# Crystals that contain indium compared by minimum direct gaps

For 13 crystals that contain indium, the minimum direct gaps were calculated with PBE using SIESTA, and the results are collected below. The crystal structures were relaxed with r2SCAN before these calculations. Unlike the other columns, the mean atomic mass is not computed but simply read off from the formula.

```
crystal        structure  minimum direct gap (eV)  mean atomic mass (u)
In3AsP2             Imm2                    0.373                 80.22
InP             wurtzite                    0.748                 72.90
YScAlInN4             Cm                    1.711                 41.46
Sc2Al2Ga2InN7       Imm2                    1.474                 35.44
Y2Sc2Ga2InN7        Imm2                    1.137                 44.29
YInN2             P2_1/m                    0.732                 57.94
Sc2InN3             Immm                    1.654                 41.13
AlGa3In2As6           Cm                    0.306                 76.28
Sc4InN5           I4/mmm                    0.209                 36.47
InCuSeS               Cc                    0.147                 72.35
Sc7InN8             Cmmm                    0.244                 33.85
Sc4InN5             C2/m                    1.336                 36.47
YSc2InN4          I4/mmm                    0.649                 43.71
```

The minimum direct gap ranges from 0.147 eV for InCuSeS up to 1.711 eV for YScAlInN4. Sorting the crystals by mean atomic mass does not bring any clear order into the minimum direct gap. Splitting the table helps here: 9 crystals contain nitrogen, with a mean minimum direct gap of 1.016 eV, against 0.394 eV for the others.